Listed below are 17 crystals with the wurtzite structure with their minimum optical phonon frequency and lattice parameter c, as obtained from r2SCAN calculations in GPAW 26.7.0.

```
crystal  min. optical phonon at Γ (cm⁻¹)   c (Å)
BN                                   487  4.2060
BP                                   224  5.2972
AlP                                  112  6.3561
MgS                                   92  6.4567
GaP                                   80  6.3663
SiGe                                  77  6.4680
LiCl                                  74  6.2373
MgSe                                  61  6.8150
GaAs                                  60  6.5992
InP                                   54  6.8363
AlSb                                  51  7.1697
ZnTe                                  43  7.0823
CdS                                   43  6.7593
MgTe                                  41  7.4553
CdSe                                  32  7.0714
LiI                                   32  7.3965
CdTe                                  30  7.5804
```

- A tendency is seen for the lattice parameter c to be smaller where the minimum optical phonon frequency is higher.
- An exception to this tendency is MgS: its minimum optical phonon frequency is higher than that of LiCl (92 cm⁻¹ against 74 cm⁻¹), yet its lattice parameter c is larger (6.4567 Å against 6.2373 Å).
- Among the listed crystals, the minimum optical phonon frequency of BN is highest and that of CdTe is lowest, with 487 cm⁻¹ and 30 cm⁻¹ respectively.